We calculated the band gaps of 6 crystals that contain indium with LDA+U, using GPAW 26.7.0. The table shows the results. The calculations used crystal structures that had been relaxed beforehand with r2SCAN. The mean atomic mass is taken from the formula, so it is not an output of the calculations.

| crystal | structure | band gap (eV) | mean atomic mass (u) |
|---|---|---|---|
| In3Cu5O4 | C2 | 0.00 | 60.5 |
| AlInCu2O4 | P2/m | 1.37 | 41.6 |
| InAg3O2 | Cmme | 0.00 | 78.4 |
| InCu3O2 | Cmme | 0.00 | 56.2 |
| GaInCu2O4 | P2/m | 0.79 | 47.0 |
| Y2InCu3O6 | C2/m | 2.06 | 48.3 |

The band gap and the mean atomic mass tend to move in opposite directions: a larger band gap usually goes with a lower mean atomic mass. The tendency does not hold for Y2InCu3O6 and AlInCu2O4. Although the band gap of Y2InCu3O6 is larger (2.06 eV against 1.37 eV), its mean atomic mass is higher (48.3 u against 41.6 u). Calculations of this kind cannot tell whether every crystal in this list can actually be made. Some are known only on paper.